### Calculated mean nearest-neighbour distance and surface energy of films with (100) faces

Listed below are the mean nearest-neighbour distance and surface energy of 15 films with (100) faces. All values were calculated with EAM in LAMMPS.

```
crystal        crystal structure    film  mean nearest-neighbour distance (Å)  surface energy (J/m²)
Au(100)                   I4/mmm  11.9 Å                               2.7287                    1.5
Fe3Co(100)                  Pmma   4.0 Å                               2.4391                    1.6
CuAu(100)                   Pmmn   5.6 Å                               2.5315                    1.6
FeNi3(100)                  Pmmn   8.1 Å                               2.4279                    1.6
Ag2Pd(100)                  C2/m   8.5 Å                               2.7501                    1.4
TiTa(100)                   Cmmm   9.7 Å                               2.7918                    1.9
TiMo(100)                   Cmmm   6.3 Å                               2.7603                    2.0
TaMo(100)                   Cmmm   8.1 Å                               2.7463                    2.5
WMo5(100)                   P2/m  10.9 Å                               2.6748                    2.8
AlAg(100)                   P2/m  13.5 Å                               2.8084                    1.1
TiAg(100)                 P4/nmm   5.8 Å                               2.8231                    1.3
Ni3Mo(100)                  Pmmn   8.5 Å                               2.4505                    1.7
AgAu3Pd2(100)               C2/m   4.6 Å                               2.7100                    1.1
TaPd3(100)                I4/mmm   3.9 Å                               2.6754                    1.7
TaWMo(100)                  Fmm2   4.7 Å                               2.7215                    2.6
```

In this set, the mean nearest-neighbour distance does not follow the surface energy in any clear way. Among these crystals, TiAg(100) has the largest mean nearest-neighbour distance, at 2.8231 Å, and FeNi3(100) the smallest mean nearest-neighbour distance, at 2.4279 Å.